### Volume per atom, density, density of states near the Fermi level and formation energy of crystals that contain vanadium

Below are the volume per atom, density, density of states near the Fermi level and formation energy of 6 crystals that contain vanadium. They were calculated with Quantum ESPRESSO, using RPBE.

```
crystal  structure  volume per atom (Å³)  density (g/cm³)  DOS within 0.2 eV of the Fermi level (states/eV per atom)  formation energy (eV/atom)
VN       rock salt                 8.861            6.086                                                       0.87                       -0.83
V4CN3        Pm-3m                 8.903            6.010                                                       0.80                       -0.74
TaVN          P3m1                12.339           11.031                                                       0.51                       -0.73
VWN2         P-6m2                 9.661           11.292                                                       0.52                       -0.55
VC       rock salt                 9.092            5.749                                                       0.58                       -0.49
VCrSi2        P2_1                12.861            5.136                                                       0.79                       -0.34
```

At 0.87 states/eV per atom, VN showed the highest density of states near the Fermi level of the table. TaVN showed the lowest density of states near the Fermi level, at 0.51 states/eV per atom. Density of states near the Fermi level and volume per atom tended to move in opposite directions: where the density of states near the Fermi level was higher, the volume per atom was mostly smaller. VCrSi2 was an exception when compared with VWN2. Its density of states near the Fermi level was higher, 0.79 states/eV per atom against 0.52 states/eV per atom, and yet its volume per atom was larger, 12.861 Å³ against 9.661 Å³.